Below you'll find change in volume per atom and density of states near the Fermi level for 14 point defects in crystals that contain vanadium. These are calculated values. I used GPAW 26.7.0 with PBEsol.

```
crystal,crystal structure,defect,change in volume (%),DOS within 0.4 eV of the Fermi level (states/eV per atom)
VFe2Sn,Heusler,25% Sb,0.188,1.085
V3Co,Pm-3n,25% Ga,2.233,1.132
V5SiB2,I4/mcm,12.5% Cl,1.272,0.432
V2InC,P6_3/mmc,"12.5% Cl, +1.5% biaxial strain in the (0001) plane",1.021,0.701
VAlC2,P3m1,"25% Zn, +2% biaxial strain in the (0001) plane",-0.370,0.379
VSiC2,R3m,"Fe-doped, cell of 28 atoms",-0.695,0.466
Ti4V3MoN4,Pmm2,25% S,10.616,0.816
TiTa4VC4,C2/m,25% Mo,-1.917,0.381
ZrV2,cubic Laves,25% Hf,-0.300,1.737
VMoC,I-4m2,25% W,0.089,0.718
V3Ir,Pm-3n,25% Ni,-1.649,0.939
V3WC4,Pm-3m,12.5% B,0.972,0.501
VCuSeS,Pmm2,25% Cd,2.877,0.403
V2AlC,P6_3/mmc,"Hg-doped, cell of 32 atoms",1.655,0.574
```

Of all these crystals, Ti4V3MoN4 with 25% S has the largest change in volume per atom and TiTa4VC4 with 25% Mo the smallest. The values are 10.616 % and -1.917 %. Density of states near the Fermi level and change in volume per atom don't seem related here. Neither one tells you much about the other.